Table of surface energy, density of states near the Fermi level and mean nearest-neighbour distance, films that contain molybdenum

The table gives surface energy, density of states near the Fermi level and mean nearest-neighbour distance of 7 films that contain molybdenum. These are calculated values, obtained with PBEsol in GPAW.

```
crystal	crystal structure	film	surface energy (J/m²)	DOS within 0.2 eV of the Fermi level (states/eV per atom)	mean nearest-neighbour distance (Å)
IrMo(11-20)	WC type	6.9 Å	3.470	1.13	2.6070
Mo6C5(110)	C2/m	8.8 Å	2.137	0.47	2.0034
ScGa4Mo2(101)	I4/mmm	8.2 Å	1.591	0.54	2.5955
NbMo(110)	CsCl type	13.6 Å	2.875	0.80	2.7208
TaWMoSi6(100)	Fmm2	4.6 Å	2.343	0.65	2.5307
OsMo(11-20)	WC type	9.6 Å	3.211	0.80	2.5893
WMo(001)	Imma	8.9 Å	3.364	0.86	2.6526
```

Sorting by density of states near the Fermi level roughly sorts by mean nearest-neighbour distance too. A higher density of states near the Fermi level mostly means a larger mean nearest-neighbour distance. IrMo(11-20) and NbMo(110) do not fit. With 1.13 states/eV per atom against 0.80 states/eV per atom, IrMo(11-20) has the higher density of states near the Fermi level. Its mean nearest-neighbour distance, 2.6070 Å, is nonetheless smaller than that of NbMo(110), 2.7208 Å. NbMo(110) has the largest mean nearest-neighbour distance in the table, at 2.7208 Å. Mo6C5(110) has the smallest, at 2.0034 Å.